Distance to the site's neighbours and change in volume per atom in a set of point defects in crystals that contain niobium

For 12 point defects in crystals that contain niobium, the distance to the site's neighbours and change in volume per atom given below were calculated with PET-OMat-S using UPET.

```
crystal     crystal structure                      defect  mean distance to neighbours (Å)  change in volume (%)
TaNbC                    P3m1                      25% Pb                             2.61                   4.4
Ti2NbCN2                 Immm                       10% P                             2.37                   3.8
NbAlO4                   C2/m  Sn-doped, cell of 36 atoms                             2.06                   3.0
HfTa2Nb4N7               C2/m  Pb-doped, cell of 42 atoms                             2.43                   2.5
Ta4NbVC4                 C2/m                    12.5% Zr                             2.26                   1.5
TiNbSi4                  F222  Zr-doped, cell of 36 atoms                             2.75                   1.1
Nb3S4                  P6_3/m  Cl-doped, cell of 28 atoms                             2.69                   0.9
HfNbAlC                 P-6m2                    8.33% Zr                             2.29                   0.7
TaNb                   P4/nmm                    6.25% Hf                             2.93                   0.6
Nb2WMo                   P2/m                    6.25% Sc                             2.84                   0.3
TaNbN2                   Pmm2                     6.25% C                             2.24                   0.3
LiNbO3                    R3c   V-doped, cell of 40 atoms                             1.96                  -1.2
```

No clear link between distance to the site's neighbours and change in volume per atom can be seen in these values.